Summary: band gaps of crystals that contain chlorine

For 21 crystals that contain chlorine I computed the band gaps with PW91 in FLEUR. The table gives the results. I used structures that had been relaxed beforehand with PBEsol. Unlike the other columns, the mean atomic mass follows directly from the formula.

| crystal | mean atomic mass (u) | band gap (eV) |
|---|---|---|
| Tl2BrCl (R-3m) | 131.03 | 2.053 |
| SnPbNCl (R3m) | 93.84 | 0.000 |
| PbCl2 (fluorite) | 92.70 | 3.377 |
| Bi2SCl2O (P-4m2) | 89.49 | 1.249 |
| CsHgCl3 (cubic perovskite) | 87.97 | 0.000 |
| CsCl (P6_3/mmc) | 84.18 | 4.566 |
| CsCl (CsCl type) | 84.18 | 5.394 |
| CsCl (zinc blende) | 84.18 | 4.458 |
| CsCl (rock salt) | 84.18 | 5.068 |
| Cd2AsCl (R3m) | 83.80 | 0.000 |
| La2Br3Cl3 (Pm) | 77.99 | 3.369 |
| AgCl (rock salt) | 71.66 | 0.883 |
| BaCl2 (Pnma) | 69.41 | 5.028 |
| BaHCl (P6_3/mmc) | 57.93 | 3.104 |
| K2WCl6 (Fm-3m) | 52.75 | 0.000 |
| CuCl (wurtzite) | 49.50 | 0.707 |
| Ba2NaClO6 (Fm-3m) | 42.91 | 0.977 |
| Na4ICl3 (Pm-3m) | 40.65 | 4.571 |
| K4PCl (R-3m) | 37.14 | 0.000 |
| NaSr2ClO6 (Fm-3m) | 32.97 | 1.272 |
| LiCl (rock salt) | 21.20 | 6.545 |

The band gap hardly separates Bi2SCl2O (1.249 eV) from NaSr2ClO6 (1.272 eV), but the mean atomic mass does, at 89.49 u and 32.97 u. Across these crystals, the mean atomic mass shows no clear dependence on the band gap.

The band gaps here come from PW91, which usually gives values smaller than measured ones.